## Crystals of space group P4mm compared by electron–phonon coupling constant, elastic constant C12 and basal-plane Drude plasma energy

For 15 crystals of space group P4mm, the electron–phonon coupling constant, elastic constant C12 and basal-plane Drude plasma energy listed here come from calculations with PBEsol, carried out in the unnamed code.

```
crystal     electron–phonon coupling λ  C12 (GPa)  basal-plane Drude plasma energy (eV)
TaAlNiCu                         0.618     171.60                                   6.6
Al3NiPtIr                        0.514     151.29                                   5.4
TiWGe2                           0.468     111.28                                   5.8
TaAlCoCu                         0.459     153.05                                   5.2
TiTaAlRh                         0.422      79.41                                   3.8
TiNbPtRu                         0.396     144.94                                   4.5
CoCu2Mo                          0.376     135.53                                   5.6
Al3NiRhIr                        0.369     146.59                                   4.9
TaAlCoNi                         0.342     154.28                                   5.3
Al3NiCuRu                        0.315     121.78                                   5.6
Cu2PtRh                          0.311     149.07                                   5.9
TiAlNiRu                         0.251     154.52                                   4.3
CuAgIrRu                         0.179     110.47                                   5.5
Al3NiRhRu                        0.158     135.19                                   4.6
Ni2Pd2SiGe                       0.119     176.88                                   3.5
```

Knowing the elastic constant C12 of a crystal here says little about its basal-plane Drude plasma energy, as the two do not follow each other in any clear way.